Crystals that contain oxygen: Poisson's ratio, effective electron mass and birefringence

For 9 crystals that contain oxygen, the following table gives the Poisson's ratio, effective electron mass and birefringence as calculated with PBEsol in VASP 6.6.1. Calculations of this kind do not tell us whether all of these crystals can actually be made. Some of them exist only on paper.

| crystal | Poisson's ratio | electron mass (mₑ) | birefringence, extraordinary less ordinary index |
|---|---|---|---|
| BaCaSn2O6 (Fm-3m) | 0.253 | 0.2 | 0.00 |
| SrCaSn2O6 (P4/mmm) | 0.266 | 0.2 | 0.00 |
| HfZn4SnO8 (F-43m) | 0.370 | 0.2 | 0.00 |
| SnPbO3 (cubic perovskite) | 0.275 | 0.2 | 0.00 |
| HfPbO3 (cubic perovskite) | 0.281 | 0.3 | 0.00 |
| Na8S3O (Pm-3m) | 0.271 | 0.3 | 0.00 |
| Ba6GeO8 (Fm-3m) | 0.295 | 0.4 | 0.00 |
| LiScO2 (R-3m) | 0.249 | 0.6 | -0.30 |
| MgCO3 (R-3c) | 0.253 | 1.2 | -0.19 |

Looking down the Poisson's ratio column, the largest value belongs to HfZn4SnO8 (0.370) and the smallest to LiScO2 (0.249). The birefringence and the Poisson's ratio mostly go up together in this table: a higher birefringence usually comes with a higher Poisson's ratio.